# Computed Fermi velocity and density of states near the Fermi level across crystals that contain molybdenum

We report the Fermi velocity and density of states near the Fermi level of 7 crystals that contain molybdenum, calculated at the rSCAN level with GPAW. All structures had been relaxed with r2SCAN before these calculations. Unlike the other columns, the mean atomic mass follows from the composition.

```
crystal            mean Fermi velocity (×10⁵ m/s)  DOS within 0.2 eV of the Fermi level (states/eV per atom)  mean atomic mass (u)
MoN (zinc blende)                           3.702                                                       1.07                  55.0
TiMoGe2 (P-6m2)                             3.776                                                       0.57                  72.3
MoP2 (P6/mmm)                               5.832                                                       0.56                  52.6
AlMo (Cmmm)                                 6.913                                                       0.54                  61.5
MoN (WC type)                               6.362                                                       0.54                  55.0
MoB2 (P6/mmm)                               6.599                                                       0.48                  39.2
TaW2Mo (Pmmm)                               7.681                                                       0.38                 161.1
```

Crystals with a higher Fermi velocity tend to have a lower density of states near the Fermi level. Compare AlMo and MoB2: the Fermi velocity is higher for AlMo (6.913 ×10⁵ m/s against 6.599 ×10⁵ m/s), while the density of states near the Fermi level of AlMo is higher (0.54 states/eV per atom against 0.48 states/eV per atom).

A similar Fermi velocity does not mean a similar density of states near the Fermi level: MoN (zinc blende) and TiMoGe2 have 3.702 ×10⁵ m/s and 3.776 ×10⁵ m/s, but 1.07 states/eV per atom and 0.57 states/eV per atom. Among these crystals, TaW2Mo has the highest Fermi velocity (7.681 ×10⁵ m/s) and MoN (zinc blende) the lowest (3.702 ×10⁵ m/s).